Data: surface energy and mean nearest-neighbour distance of 13 films with (010) faces, each value calculated in UPET with PET-OMat-S.

| crystal | crystal structure | film | surface energy (J/m²) | mean nearest-neighbour distance (Å) |
|---|---|---|---|---|
| Pb5SeS4(010) | C2/m | 4.3 Å | 0.2 | 2.7404 |
| TaVO4(010) | Cmmm | 6.7 Å | 0.5 | 1.9603 |
| Ca2Ge(010) | Pnma | 9.6 Å | 0.7 | 2.9572 |
| Al2Cu(010) | Cmcm | 11.7 Å | 1.1 | 2.6503 |
| MgZnO2(010) | Cm | 8.2 Å | 1.1 | 1.9421 |
| Zr2GaBi(010) | Amm2 | 7.8 Å | 1.3 | 2.8419 |
| PtSi(010) | Pnma | 5.4 Å | 1.4 | 2.4066 |
| NiPdSi2(010) | Pmc2_1 | 5.8 Å | 1.5 | 2.3456 |
| Ti2SiGe(010) | C2/m | 5.5 Å | 1.6 | 2.6289 |
| Al2NiCu(010) | Cm | 4.4 Å | 1.7 | 2.4644 |
| NiRuGe2(010) | Pmn2_1 | 16.8 Å | 2.0 | 2.4291 |
| MnFe2(010) | Cmmm | 4.0 Å | 2.4 | 2.3783 |
| Zr3RuW2Si3(010) | Amm2 | 12.2 Å | 2.5 | 2.5968 |

Sorting by the mean nearest-neighbour distance does not give any clear pattern in the surface energy. With mean nearest-neighbour distance values of 2.4066 Å and 2.3783 Å, PtSi(010) and MnFe2(010) are nearly alike in this respect, yet their surface energy is 1.4 J/m² and 2.4 J/m², respectively. In the table, Zr3RuW2Si3(010) has the highest surface energy, at 2.5 J/m², and Pb5SeS4(010) has the lowest surface energy, at 0.2 J/m².